For each of 14 crystals of space group Fm-3m that contain chlorine, we calculated the density and lattice parameter a with PBEsol, using VASP 6.6.1, and the results are collected in the table below. These results do not show that every crystal listed can be made. Some of them have so far existed only on paper.

\begin{tabular}{lrr}
\hline
crystal & density (g/cm³) & a (Å) \\
\hline
Cs2TlBiCl6 & 4.105 & 11.30 \\
Rb2TlBiCl6 & 3.700 & 11.27 \\
K2TlBiCl6 & 3.288 & 11.25 \\
Cs2KBiCl6 & 3.400 & 11.24 \\
Ag6HgCl8 & 5.811 & 10.89 \\
Rb2ScTlCl6 & 3.262 & 10.88 \\
K3MoCl6 & 2.380 & 10.59 \\
K3GaCl6 & 2.308 & 10.48 \\
K2InAuCl6 & 3.678 & 10.29 \\
Cs2DyCuCl6 & 4.338 & 10.26 \\
Cs2LiInCl6 & 3.732 & 10.22 \\
K2GaAuCl6 & 3.701 & 10.00 \\
Rb2MoCl6 & 3.293 & 9.89 \\
NaSr2ClO6 & 4.745 & 7.73 \\
\hline
\end{tabular}

The density is highest for Ag6HgCl8 (5.811 g/cm³) and lowest for K3GaCl6 (2.308 g/cm³). There is no obvious tendency connecting density and lattice parameter a in this table, so one cannot be used to guess the other. Compare K2TlBiCl6 3.288 g/cm³, Rb2TlBiCl6 3.700 g/cm³, Cs2TlBiCl6 4.105 g/cm³. These crystals differ in one element only, taken from successive periods of the same group, and each step down brings a rise in density. The 6 crystals that contain potassium have a mean density of 3.126 g/cm³, while the rest average 4.123 g/cm³.